**Crystals that contain nickel, calculated bulk modulus, shear modulus and mean nearest-neighbour distance**

The table below lists the bulk modulus, shear modulus and mean nearest-neighbour distance of 12 crystals that contain nickel, as calculated with EAM in LAMMPS. The mean atomic mass in the table is not a result of the calculations but follows from the formula.

```
crystal      structure  bulk modulus (GPa)  shear modulus (GPa)  mean atomic mass (u)  mean nearest-neighbour distance (Å)
FeNi4             C2/m                 204                102.0                    58                                2.443
CoNi8           I4/mmm                 180                 83.2                    59                                2.489
Fe2Co2Ni7Pt       Pmm2                 176                 66.4                    70                                2.490
Co5Ni4Pt          P3m1                 178                 63.8                    72                                2.490
Co2NiPt           Pmmm                 191                 57.4                    93                                2.500
FeCoNi            P2/m                 154                 56.1                    58                                2.503
CoNi3Cu4           R3m                 141                 69.5                    61                                2.510
Co2NiCuPt2      Pmn2_1                 196                 54.3                   105                                2.537
Fe2NiPt           Pmm2                 174                 44.8                    91                                2.543
CoNiPd2           P3m1                 167                 52.6                    83                                2.560
FeCoNiPd          P31m                 152                 45.6                    70                                2.569
CoNi4Pd5         P-6m2                 157                 47.3                    83                                2.651
```

The mean nearest-neighbour distance ranges from 2.443 Å for FeNi4 to 2.651 Å for CoNi4Pd5. Crystals with a larger mean nearest-neighbour distance mostly have a lower shear modulus. CoNi3Cu4 and Co5Ni4Pt run against this tendency. Although CoNi3Cu4 has the larger mean nearest-neighbour distance (2.510 Å, compared with 2.490 Å for Co5Ni4Pt), its shear modulus of 69.5 GPa is higher than the 63.8 GPa of Co5Ni4Pt.